**Density of states near the Fermi level, formation energy and lattice parameter a computed for a set of crystals of space group I4/mcm**

The table lists the density of states near the Fermi level, formation energy and lattice parameter a of 8 crystals of space group I4/mcm, calculated with HSE06 in the unnamed code.

```
crystal  DOS within 0.2 eV of the Fermi level (states/eV per atom)  formation energy (eV/atom)  a (Å)
CoMo2                                                         0.74                       0.353   5.85
Hf2Co                                                         0.72                      −0.066   6.21
V2Co                                                          0.70                       0.129   5.56
Ta2Co                                                         0.65                      −0.056   6.04
RuSn2                                                         0.46                      −0.199   6.33
Al2Cu                                                         0.28                      −0.149   6.07
CuAg2                                                         0.26                       0.094   6.29
CoGe2                                                         0.26                       0.103   5.69
```

The highest formation energy was found for CoMo2, at 0.353 eV/atom. The lowest formation energy belonged to RuSn2, at −0.199 eV/atom. A larger lattice parameter a generally went together with a lower formation energy. CuAg2 was an exception when compared with Al2Cu. Its lattice parameter a was larger, 6.29 Å against 6.07 Å, and yet its formation energy was higher, 0.094 eV/atom against −0.149 eV/atom. Of the entries, 5 contain cobalt. Their mean formation energy was 0.093 eV/atom, compared with −0.085 eV/atom for the others.